The table below lists 7 crystals of space group P3m1 that contain fluorine. For each crystal it gives the minimum optical phonon frequency and formation energy. All values were calculated with SevenNet-0 in SevenNet 0.13.0.

| crystal | min. optical phonon at Γ (cm⁻¹) | formation energy (eV/atom) |
|---|---|---|
| TlAuSnF6 | -109.04 | -1.79 |
| MgHgNF | -63.11 | -0.72 |
| KTlSnF6 | -41.30 | -2.48 |
| MgCuNF | -124.75 | -0.78 |
| MgCdNF | 56.27 | -0.96 |
| MgZnNF | -63.02 | -1.08 |
| Hg2AsF | -51.16 | -0.41 |

Let us start with the formation energy. Hg2AsF has the highest formation energy in the table, at -0.41 eV/atom. KTlSnF6 has the lowest, at -2.48 eV/atom. Does the formation energy depend on the minimum optical phonon frequency here? The table gives no clear sign of it. Now split the table into two groups. 4 crystals contain magnesium. Their mean formation energy is -0.89 eV/atom. The remaining crystals have a mean formation energy of -1.56 eV/atom. Here one element moves down its group: MgZnNF -1.08 eV/atom, MgCdNF -0.96 eV/atom, MgHgNF -0.72 eV/atom. The formation energy becomes larger with every step.

Check the table for negative phonon frequencies first. A negative number marks an imaginary frequency. If the table has one, the structure is not stable as it stands.